Transverse speed of sound and lattice parameter a calculated for crystals with the cubic perovskite structure

Here we turn to 13 crystals with the cubic perovskite structure, whose transverse speed of sound and lattice parameter a were calculated with PBE. All calculations were made in VASP 6.6.1, and the table below sets out the results.

\begin{tabular}{lrr}
\hline
crystal & transverse speed of sound (km/s) & a (Å) \\
\hline
NaSbO3 & 4.5 & 3.9612 \\
AlSbO3 & 4.3 & 3.7540 \\
BaNbO3 & 3.7 & 4.1190 \\
RbMgF3 & 3.2 & 4.1227 \\
SrTaO3 & 3.2 & 4.0655 \\
SnPbO3 & 3.0 & 4.1262 \\
NaMnF3 & 2.7 & 4.1908 \\
KCoF3 & 2.7 & 4.1061 \\
TiBiO3 & 2.3 & 3.9667 \\
KCdF3 & 2.3 & 4.4705 \\
RbCdCl3 & 2.0 & 5.2822 \\
RbGeBr3 & 1.8 & 5.5686 \\
CsPbBr3 & 1.3 & 5.9860 \\
\hline
\end{tabular}

Of all the crystals in the table, NaSbO3 has the highest transverse speed of sound, 4.5 km/s, and CsPbBr3 the lowest, 1.3 km/s. A larger lattice parameter a mostly goes together with a lower transverse speed of sound in this table, although some crystals depart from this. RbMgF3 is an exception: its lattice parameter a is larger than that of TiBiO3 (4.1227 Å against 3.9667 Å), yet its transverse speed of sound is higher, 3.2 km/s against 2.3 km/s. The 6 crystals that contain oxygen have a mean transverse speed of sound of 3.5 km/s, the others one of 2.3 km/s. A similar lattice parameter a does not mean a similar transverse speed of sound, as NaSbO3 and TiBiO3 show. Their lattice parameter a is 3.9612 Å and 3.9667 Å, their transverse speed of sound 4.5 km/s and 2.3 km/s.